This table gives calculated values of the minimum direct gap and maximum zone-centre phonon frequency without LO shift for 7 crystals of space group R3m. The calculations used PBE and were carried out in GPAW.

```
crystal   minimum direct gap (eV)  max. phonon at Γ, no LO shift (cm⁻¹)
PbCO3                       3.380                                1335.3
YScN2                       2.239                                 581.4
GaAlAs2                     0.680                                 348.8
Mg2AsBr                     0.167                                 332.9
ZnHgS2                      0.399                                 308.3
HgPbTeS                     0.397                                 174.6
HgPbTeSe                    0.385                                 136.1
```

A larger minimum direct gap is, for the most part, accompanied by a higher maximum zone-centre phonon frequency without LO shift. One deviation concerns HgPbTeS and Mg2AsBr. The minimum direct gap is larger for HgPbTeS, at 0.397 eV against 0.167 eV, but the maximum zone-centre phonon frequency without LO shift of HgPbTeS, 174.6 cm⁻¹, is lower than that of Mg2AsBr, 332.9 cm⁻¹.

The highest maximum zone-centre phonon frequency without LO shift in the table belongs to PbCO3, with 1335.3 cm⁻¹. The lowest maximum zone-centre phonon frequency without LO shift is that of HgPbTeSe, with 136.1 cm⁻¹. A comparison of averages gives a mean maximum zone-centre phonon frequency without LO shift of 206.3 cm⁻¹ for the 3 crystals that contain mercury, against 649.6 cm⁻¹ for all other entries.